**Maximum gap near the Fermi level and substitution energy of point defects in crystals that contain silver**

The maximum gap near the Fermi level and substitution energy of 9 point defects in crystals that contain silver were calculated with PBEsol in VASP and are tabulated below.

```
crystal     crystal structure                                                               defect  max. gap near the Fermi level (eV)  substitution energy (eV)
AgSbO3                  Fd-3m                                           Sn-doped, cell of 40 atoms                               0.271                       0.7
AgCl                     R-3m   O-doped, +2.4% biaxial strain in the (111) plane, cell of 32 atoms                               0.475                       1.3
Cu7AgO4                  P2/m                                            N-doped, cell of 24 atoms                               0.516                       2.3
Ag2S                     Cmcm  Cl-doped, −2.4% biaxial strain in the (001) plane, cell of 24 atoms                               0.540                       1.1
Ag5PS4Cl2                Amm2                                           Ge-doped, cell of 48 atoms                               1.235                       0.4
NaLiAg2Cl4               Pmm2                                           Ca-doped, cell of 32 atoms                               1.734                      -0.5
ScV2AgO7                   C2                                           Nb-doped, cell of 33 atoms                               1.803                      -0.7
In2Ag3BiO6               C2/m                                           Al-doped, cell of 36 atoms                               1.859                      -3.1
LuAgO2                   R-3m                                           Na-doped, cell of 28 atoms                               2.264                      -1.8
```

Among these crystals the maximum gap near the Fermi level is largest for Na-doped LuAgO2 (2.264 eV) and smallest for Sn-doped AgSbO3 (0.271 eV). A larger maximum gap near the Fermi level tends to go with a lower substitution energy. Although the maximum gap near the Fermi level of N-doped Cu7AgO4 is larger than that of Sn-doped AgSbO3 (0.516 eV against 0.271 eV), its substitution energy is higher (2.3 eV against 0.7 eV).